**Point defects in crystals that contain sulfur compared by maximum gap near the Fermi level and maximum shift of a host atom**

Values for maximum gap near the Fermi level and maximum shift of a host atom of 16 point defects in crystals that contain sulfur come from PBE+D3(BJ) calculations run in GPAW.

```
crystal    crystal structure                                                                             defect  max. gap near the Fermi level (eV)  max. shift of a host atom (Å)
HfSeS                 P2_1/m                                                       Se vacancy, cell of 23 atoms                               1.065                           0.35
Hf2SeS3                 P3m1                                                  Hf interstitial, cell of 25 atoms                               0.469                           0.16
Ga3Se2S                   Cm                                         Ga vacancy (site 6 of 6), cell of 35 atoms                               1.217                           1.19
WMoSeS3                 P3m1                                          S vacancy (site 1 of 3), cell of 23 atoms                               0.561                           0.06
WMoSe2S2               P-6m2              S vacancy, −1.5% biaxial strain in the (0001) plane, cell of 23 atoms                               0.412                           0.05
W2TeS3                  P3m1                                                  Cu interstitial, cell of 25 atoms                               0.243                           0.29
ZrSnSe2S2                 Pm                                                   O interstitial, cell of 25 atoms                               0.318                           1.32
HfS2               CdI2 type                                                  Hf interstitial, cell of 28 atoms                               0.468                           0.17
GaS                     R-3m                                                  Cu interstitial, cell of 29 atoms                               1.244                           0.32
NbS2Cl2                 C2/m                                                 S-on-Cl antisite, cell of 30 atoms                               0.798                           0.15
Ga4SeS3                 P3m1                                          S vacancy (site 2 of 3), cell of 31 atoms                               0.525                           0.20
In2SeS                 P-6m2        Se interstitial, +0.8% biaxial strain in the (0001) plane, cell of 33 atoms                               0.464                           1.35
Ga2SeS                  P3m1                                   S-on-Se antisite (site 1 of 2), cell of 32 atoms                               1.126                           0.03
Mo4TeSeS6                 Cm                                   Se-on-S antisite (site 4 of 6), cell of 24 atoms                               0.543                           0.03
Sn2SeS3                 P3m1  S vacancy (site 2 of 3), −1% biaxial strain in the (0001) plane, cell of 23 atoms                               0.614                           0.69
Sn3SeS5                 P3m1                                   Se-on-S antisite (site 5 of 5), cell of 36 atoms                               0.817                           0.05
```

There is no clear relation between the maximum gap near the Fermi level and the maximum shift of a host atom in this table.